Point defects in crystals that contain germanium: distance to the site's neighbours and density of states near the Fermi level

For 18 point defects in crystals that contain germanium, the distance to the site's neighbours and density of states near the Fermi level were calculated with PBE in GPAW. The results are listed in the table below.

```json
[
  {"crystal": "Si7GeC6", "crystal structure": "Cm", "defect": "7.14% Al", "mean distance to neighbours (Å)": 2.0358, "DOS within 0.4 eV of the Fermi level (states/eV per atom)": 0.03},
  {"crystal": "SiGe2C", "crystal structure": "Pmm2", "defect": "B-doped, cell of 32 atoms", "mean distance to neighbours (Å)": 2.0900, "DOS within 0.4 eV of the Fermi level (states/eV per atom)": 0.21},
  {"crystal": "Ge7C", "crystal structure": "P-43m", "defect": "N-doped, cell of 32 atoms", "mean distance to neighbours (Å)": 2.1658, "DOS within 0.4 eV of the Fermi level (states/eV per atom)": 0.16},
  {"crystal": "GePb3C2", "crystal structure": "P3m1", "defect": "12.5% B", "mean distance to neighbours (Å)": 2.3712, "DOS within 0.4 eV of the Fermi level (states/eV per atom)": 0.22},
  {"crystal": "LaCrGe3", "crystal structure": "P6_3/mmc", "defect": "16.7% Ni", "mean distance to neighbours (Å)": 2.4930, "DOS within 0.4 eV of the Fermi level (states/eV per atom)": 0.45},
  {"crystal": "LaCu2Ge2", "crystal structure": "I4/mmm", "defect": "25% Al", "mean distance to neighbours (Å)": 2.4949, "DOS within 0.4 eV of the Fermi level (states/eV per atom)": 0.36},
  {"crystal": "Si5Ge6Pb", "crystal structure": "P3m1", "defect": "20% Ga", "mean distance to neighbours (Å)": 2.5065, "DOS within 0.4 eV of the Fermi level (states/eV per atom)": 0.16},
  {"crystal": "Si3Ge3C2", "crystal structure": "P3m1", "defect": "Sb-doped, cell of 32 atoms", "mean distance to neighbours (Å)": 2.5200, "DOS within 0.4 eV of the Fermi level (states/eV per atom)": 0.19},
  {"crystal": "SiGe5C2", "crystal structure": "P-42m", "defect": "In-doped, cell of 32 atoms", "mean distance to neighbours (Å)": 2.5251, "DOS within 0.4 eV of the Fermi level (states/eV per atom)": 0.21},
  {"crystal": "PtGe2", "crystal structure": "Pnnm", "defect": "12.5% Ga, +1% biaxial strain in the (100) plane", "mean distance to neighbours (Å)": 2.5855, "DOS within 0.4 eV of the Fermi level (states/eV per atom)": 0.44},
  {"crystal": "Ru2SiGe", "crystal structure": "P4/mmm", "defect": "25% As", "mean distance to neighbours (Å)": 2.5972, "DOS within 0.4 eV of the Fermi level (states/eV per atom)": 0.28},
  {"crystal": "Si2Ge3Sn5", "crystal structure": "Cm", "defect": "11.1% Al", "mean distance to neighbours (Å)": 2.6017, "DOS within 0.4 eV of the Fermi level (states/eV per atom)": 0.13},
  {"crystal": "Ge5Sn", "crystal structure": "P3m1", "defect": "In-doped, cell of 24 atoms", "mean distance to neighbours (Å)": 2.6159, "DOS within 0.4 eV of the Fermi level (states/eV per atom)": 0.12},
  {"crystal": "WSiGe", "crystal structure": "I4mm", "defect": "Mo-doped, cell of 27 atoms", "mean distance to neighbours (Å)": 2.6810, "DOS within 0.4 eV of the Fermi level (states/eV per atom)": 0.21},
  {"crystal": "MoSiGe", "crystal structure": "I4mm", "defect": "20% W", "mean distance to neighbours (Å)": 2.6821, "DOS within 0.4 eV of the Fermi level (states/eV per atom)": 0.19},
  {"crystal": "Ge7Sn3", "crystal structure": "Cm", "defect": "16.7% Sb", "mean distance to neighbours (Å)": 2.7807, "DOS within 0.4 eV of the Fermi level (states/eV per atom)": 0.16},
  {"crystal": "Nb5Ge3", "crystal structure": "I4/mcm", "defect": "8.33% Bi", "mean distance to neighbours (Å)": 2.8123, "DOS within 0.4 eV of the Fermi level (states/eV per atom)": 0.49},
  {"crystal": "Mo3Ge", "crystal structure": "Pm-3n", "defect": "Sn-doped, cell of 32 atoms", "mean distance to neighbours (Å)": 2.8358, "DOS within 0.4 eV of the Fermi level (states/eV per atom)": 0.53}
]
```

Of the crystals listed, Sn-doped Mo3Ge has the highest density of states near the Fermi level, 0.53 states/eV per atom, and Si7GeC6 with 7.14% Al has the lowest, 0.03 states/eV per atom. Knowing the density of states near the Fermi level of a crystal in this table does not allow a useful estimate of its distance to the site's neighbours. Of the crystals in the table, 9 contain silicon. Their mean density of states near the Fermi level is 0.18 states/eV per atom, against 0.33 states/eV per atom for the remaining crystals.